The following table holds calculated values. It gives the minimum direct gaps for 9 crystals of four elements. The calculations used PBEsol+U in VASP 6.6.1. All structures had already been relaxed with r2SCAN. This is a different method from the one used for the values. The formula of each crystal gives its mean atomic mass. No calculation is involved in that value.

| crystal | structure | mean atomic mass (u) | minimum direct gap (eV) |
|---|---|---|---|
| AlInAg2Te4 | I-4 | 108.49 | 0.6 |
| Sr2TiSnO6 | Fm-3m | 43.78 | 3.4 |
| TiPbBi2O6 | Pmm2 | 76.90 | 1.6 |
| Ba2HfTiO6 | Amm2 | 59.70 | 3.4 |
| ZrPbBi2O6 | Pmm2 | 81.24 | 1.1 |
| NaLaTi2O6 | P4/mmm | 35.36 | 2.8 |
| ZrHf2Pb3O9 | Pmm2 | 80.92 | 2.6 |
| MgZnSeS | P3m1 | 50.18 | 2.1 |
| Li2MgSnS4 | Pc | 35.64 | 2.5 |

- As a rule, a larger minimum direct gap goes with a lower mean atomic mass in this table.
- Compare Ba2HfTiO6 with Li2MgSnS4. The minimum direct gap is larger for Ba2HfTiO6 (3.4 eV against 2.5 eV). The mean atomic mass is higher for Ba2HfTiO6 (59.70 u against 35.64 u). This runs against the tendency.
- The tendency also fails for ZrHf2Pb3O9 and MgZnSeS. Here ZrHf2Pb3O9 has a larger minimum direct gap (2.6 eV versus 2.1 eV). Its mean atomic mass, however, is higher (80.92 u versus 50.18 u).
- The 4 crystals that contain titanium have a mean minimum direct gap of 2.8 eV. The remaining crystals have a mean of 1.8 eV.